Mean nearest-neighbour distance and surface energy for films with (11-20) faces

We calculated the mean nearest-neighbour distance and surface energy of 10 films with (11-20) faces. The method was SevenNet-l3i5, and the program was SevenNet. The results are in the table.

| crystal | crystal structure | film | mean nearest-neighbour distance (Å) | surface energy (J/m²) |
|---|---|---|---|---|
| MgGeO3(11-20) | R-3 | 7.4 Å | 1.89 | 1.3 |
| NbWMo(11-20) | P3m1 | 4.5 Å | 2.54 | 2.5 |
| FeNi4Pt2(11-20) | R-3m | 6.6 Å | 2.41 | 1.9 |
| Al2Ga3As3P2(11-20) | R3m | 6.0 Å | 2.41 | 0.7 |
| CaCuP(11-20) | P6_3/mmc | 8.1 Å | 2.47 | 1.0 |
| Cu(11-20) | hcp | 6.4 Å | 2.47 | 1.6 |
| AlInSbP(11-20) | R3m | 10.5 Å | 2.53 | 0.3 |
| MgBeSe2(11-20) | P3m1 | 7.8 Å | 2.29 | 0.3 |
| InSb(11-20) | wurtzite | 9.4 Å | 2.86 | 0.3 |
| Ti2VCN2(11-20) | P3m1 | 7.4 Å | 1.97 | 2.5 |

InSb(11-20) had the largest mean nearest-neighbour distance in the table, 2.86 Å. MgGeO3(11-20) had the smallest, 1.89 Å. No clear pattern connected mean nearest-neighbour distance with surface energy among these crystals.